A computational survey of mean nearest-neighbour distance, band gap and electron affinity in films that contain sulfur

The table lists the mean nearest-neighbour distance, band gap and electron affinity of 15 films that contain sulfur, calculated at the LDA level with CP2K.

| crystal | crystal structure | film | mean nearest-neighbour distance (Å) | band gap (eV) | electron affinity (eV) |
|---|---|---|---|---|---|
| Ge3TeSeS(010) | Cm | 5.9 Å | 2.4592 | 0.7 | 4.271 |
| ZnCd4Se2S3(100) | Imm2 | 8.2 Å | 2.4156 | 1.6 | 4.357 |
| ZnS(10-10) | wurtzite | 6.6 Å | 2.2248 | 2.4 | 3.591 |
| Al2S3(0001) | R-3c | 5.4 Å | 2.2199 | 1.9 | 4.082 |
| Zn2SeS(11-20) | R3m | 3.9 Å | 2.2591 | 2.7 | 3.219 |
| AlTlSeS(11-20) | R3m | 3.7 Å | 2.5046 | 1.5 | 4.359 |
| SnPbTeS(11-20) | R3m | 6.5 Å | 2.6881 | 0.3 | 4.276 |
| CdBiS2Cl(001) | Pnma | 18.8 Å | 2.5598 | 0.8 | 4.365 |
| CdS(10-10) | NiAs type | 9.9 Å | 2.6592 | 0.6 | 5.240 |
| Zn3Hg2SeS4(010) | Imm2 | 4.0 Å | 2.2872 | 1.6 | 3.761 |
| Zn7Al7Sb2P5S7(11-20) | – | 13 Å, Sb at the surface | 2.3052 | 1.5 | 4.119 |
| LaSO(110) | Cmce | 8.1 Å | 2.1912 | 1.8 | 1.849 |
| NaBiS2(11-20) | R-3m | 8.0 Å | 2.6114 | 1.6 | 3.204 |
| SnS(010) | Pnma | 6.0 Å | 2.4599 | 0.7 | 4.448 |
| Sn2SeS(100) | Pmn2_1 | 8.2 Å | 2.5921 | 0.9 | 4.399 |

Among the crystals considered, CdS(10-10) has the largest electron affinity (5.240 eV), while LaSO(110) has the smallest (1.849 eV). The electron affinity generally runs counter to the band gap, being smaller in crystals whose band gap is larger. One departure from the trend concerns Sn2SeS(100) and SnPbTeS(11-20): the band gap of Sn2SeS(100) is larger (0.9 eV versus 0.3 eV), yet its electron affinity (4.399 eV) is larger than that of SnPbTeS(11-20) (4.276 eV). Separating the 3 crystals that contain cadmium from the rest gives mean electron affinity values of 4.654 eV and 3.798 eV, respectively.